Each row gives one of 8 crystals of space group P2_1/c. The columns hold the volume per atom and net spin moment per atom outside the frozen 4f shells, as calculated with PBE+U in VASP.

| crystal | volume per atom (Å³) | net moment per atom, without frozen 4f (μB) |
|---|---|---|
| Tb2VFeO6 | 11.69 | 0.30 |
| Tb2MnCrO6 | 11.57 | 0.70 |
| Sm2MnNiO6 | 11.56 | 0.50 |
| PrGdIr2Si2 | 20.12 | 1.20 |
| Na3ErV2O8 | 14.24 | 0.00 |
| Sm2VFeO6 | 12.05 | 0.30 |
| Tb2AlFeO6 | 11.10 | 0.00 |
| Ho2MnNiO6 | 11.05 | 0.50 |

The largest volume per atom here is 20.12 Å³, for PrGdIr2Si2. The smallest is 11.05 Å³, for Ho2MnNiO6. No clear link between net spin moment per atom outside the frozen 4f shells and volume per atom appears here.